# Crystals that contain potassium: calculated minimum direct gaps

For 9 crystals that contain potassium, the table reports minimum direct gaps as obtained from calculations with MS2. These calculations were carried out in GPAW. Before these calculations, all structures had been relaxed with PBE. Unlike the other columns, the mean atomic mass comes from the formula alone.

```
crystal	structure	minimum direct gap (eV)	mean atomic mass (u)
K2SnCl6	Fm-3m	3.0	46
KAuF4	I4/mcm	3.0	52
RbKHgO2	I4mm	2.4	71
KAu3O2	P-3m1	1.9	110
KCl	CsCl type	5.7	37
KNaTe	Pnma	2.5	63
KMgAs	P4/nmm	1.7	46
RbKCa2F6	Fm-3m	6.7	32
RbKZn2F6	Fm-3m	3.8	37
```

Across the table, the minimum direct gap is largest for RbKCa2F6 and smallest for KMgAs. The two values are 6.7 eV and 1.7 eV. Crystals with a larger minimum direct gap tend to have a lower mean atomic mass. A counterexample is found in KNaTe and KMgAs. With 2.5 eV against 1.7 eV, KNaTe has the larger minimum direct gap. With 63 u against 46 u, its mean atomic mass is still higher than that of KMgAs. The 3 crystals that contain fluorine have a mean minimum direct gap of 4.5 eV. The remaining crystals average 2.9 eV.